Calculated ionisation energy, minimum direct gap and electron affinity for films that contain germanium

The table lists the ionisation energy, minimum direct gap and electron affinity of 15 films that contain germanium, calculated with PBEsol in GPAW 26.7.0 with local orbitals.

```
crystal,crystal structure,film,ionisation energy (eV),minimum direct gap (eV),electron affinity (eV)
Ge3Sn(11-20),P3m1,"6.2 Å, H-capped",4.8,1.976,3.022
ZrGeO4(100),C2/m,5.6 Å,6.5,3.594,3.192
SiGeSn(100),Imm2,"8.2 Å, H-capped",4.4,0.957,3.397
GeSn(110),zinc blende,"6.5 Å, H-capped",4.5,1.252,3.466
Ge2BiSbTe5(010),Cm,6.0 Å,4.4,0.653,3.771
GeTe(11-20),R3m,4.2 Å,4.4,0.719,3.888
GeSnSeS(11-20),R3m,6.0 Å,4.4,0.647,3.916
GeSe2(110),Pa-3,4.8 Å,4.8,0.841,3.985
GeS(11-20),R3m,16.9 Å,4.6,0.666,4.028
GeSnTe2(010),Cm,6.4 Å,4.5,0.537,4.056
GeSnN2(010),Ima2,3.8 Å,4.9,1.073,4.092
Ge2SnPb3Te6(110),–,"10 Å, Ge at the surface",4.5,0.463,4.129
Si2Ge3C(11-20),P3m1,3.7 Å,4.7,0.792,4.253
SiGeO4(010),Pc,21.2 Å,7.7,3.097,4.624
Zn2GeSn2O8(100),C2/m,10.4 Å,7.4,1.947,5.471
```

Minimum direct gap and ionisation energy mostly change together, with larger minimum direct gaps going along with higher ionisation energies. Compare SiGeSn(100) and GeS(11-20). With 0.957 eV, the minimum direct gap of SiGeSn(100) is larger than the 0.666 eV of GeS(11-20), yet its ionisation energy, 4.4 eV, is lower than 4.6 eV.